## Table of ionisation energy and mean nearest-neighbour distance for films that contain oxygen

This file holds ionisation energy and mean nearest-neighbour distance for 10 films that contain oxygen. The values come from PBE calculations run in VASP 6.6.1.

```
crystal,crystal structure,film,ionisation energy (eV),mean nearest-neighbour distance (Å)
MgSiO3(100),C2/m,15.6 Å,6.5,1.7859
NaTmO2(001),I4_1/amd,10.3 Å,3.9,2.2442
SrCO3(010),Pnma,10.3 Å,6.0,1.5356
ZrHfO4(100),Pmmn,5.4 Å,4.9,2.0638
HfO2(001),rutile,14.6 Å,5.6,2.0235
SnO2(0001),P3_221,6.4 Å,8.0,2.0039
LaCuTeO(100),P4/nmm,4.2 Å,3.6,2.3826
SrO(001),rock salt,13.0 Å,3.6,2.5418
LaLuO3(001),Pnma,8.7 Å,5.2,2.2057
SiGeO4(010),P2_12_12,9.4 Å,7.4,1.7348
```

In most cases, the mean nearest-neighbour distance is smaller where the ionisation energy is higher. This is a tendency, not a rule. SnO2(0001) is an exception. Its ionisation energy is higher than that of SrCO3(010) (8.0 eV against 6.0 eV). Yet its mean nearest-neighbour distance is larger: 2.0039 Å against 1.5356 Å.